### Calculated maximum atomic spin moment and gap between filled and empty levels of point defects in crystals that contain nitrogen

The maximum atomic spin moment and gap between filled and empty levels in this table rest on calculations with r2SCAN in VASP and cover 9 point defects in crystals that contain nitrogen. Before these calculations, a relaxation with PBE fixed the crystal structures.

```
crystal     crystal structure                                            defect  max. spin moment of an atom (μB)  gap between filled and empty levels (eV)
Al5BN6                     R3                       B vacancy, cell of 47 atoms                              0.45                                     0.954
Si4GeSnN8                  Pm  N-on-Si antisite (site 4 of 4), cell of 28 atoms                              0.40                                     0.932
Si3N4                    P31c                  N interstitial, cell of 29 atoms                              0.39                                     1.104
Mg2GeSnN4                  Pc                                           12.5% C                              0.38                                     0.944
MgSiN2                    R3m                         O-doped, cell of 28 atoms                              0.21                                     0.719
Al4GaInN6                P3m1                        Hg-doped, cell of 36 atoms                              0.20                                     0.000
ScAl2N3                 P-3m1                  H interstitial, cell of 37 atoms                              0.17                                     0.073
ScAl2Ga3N6               P31m                                          16.7% Pb                              0.16                                     0.000
Si2N2O                 Cmc2_1                        Al-doped, cell of 30 atoms                              0.12                                     0.000
```

At 0.45 μB, the maximum atomic spin moment of the B vacancy in Al5BN6 is the largest in the table. The smallest maximum atomic spin moment belongs to Al-doped Si2N2O, with 0.12 μB. A larger maximum atomic spin moment generally goes along with a larger gap between filled and empty levels in this table, although the trend is not strict. One exception involves the B vacancy in Al5BN6 and the N interstitial in Si3N4. The maximum atomic spin moment of the B vacancy in Al5BN6 (0.45 μB) exceeds that of the N interstitial in Si3N4 (0.39 μB), while its gap between filled and empty levels (0.954 eV) is smaller than that of the N interstitial in Si3N4 (1.104 eV).